Distance to the site's neighbours and change in volume per atom for a set of point defects in crystals that contain sulfur

Here we consider 10 point defects in crystals that contain sulfur and report their distance to the site's neighbours and change in volume per atom, which were calculated at the PET-OMat-S level with UPET 0.3.1.

| crystal | crystal structure | defect | mean distance to neighbours (Å) | change in volume (%) |
|---|---|---|---|---|
| CdZnS2 | R3m | Ga-doped, cell of 28 atoms | 2.3778 | 0.62 |
| ScInS2 | P6_3/mmc | P-doped, cell of 32 atoms | 2.6645 | 1.52 |
| SnPb4S5 | I4/mmm | 12.5% Bi | 2.9487 | -0.08 |
| NaLuS2 | R-3m | As-doped, cell of 28 atoms | 2.8318 | 1.40 |
| Cu3AsS4 | Pmn2_1 | Pb-doped, cell of 32 atoms | 2.8279 | 4.80 |
| SnSb2Te2S2 | R-3m | 14.3% Ag | 2.8425 | -0.92 |
| HgS | zinc blende | As-doped, cell of 54 atoms | 2.5123 | 0.14 |
| Zn3HgSe2S2 | Amm2 | 12.5% Sb | 2.5945 | 2.42 |
| Zn3Al2S6 | R3 | 16.7% P | 2.3630 | 1.00 |
| VTl2CS | P-6m2 | 12.5% Pb | 2.7656 | 1.02 |

Among these crystals, SnPb4S5 with 12.5% Bi has the largest distance to the site's neighbours, at 2.9487 Å, while Zn3Al2S6 with 16.7% P has the smallest, at 2.3630 Å. For these crystals, the change in volume per atom and the distance to the site's neighbours appear to vary independently of one another. Averaged over the 3 crystals that contain zinc, the distance to the site's neighbours is 2.4451 Å, while the remaining crystals average 2.7705 Å.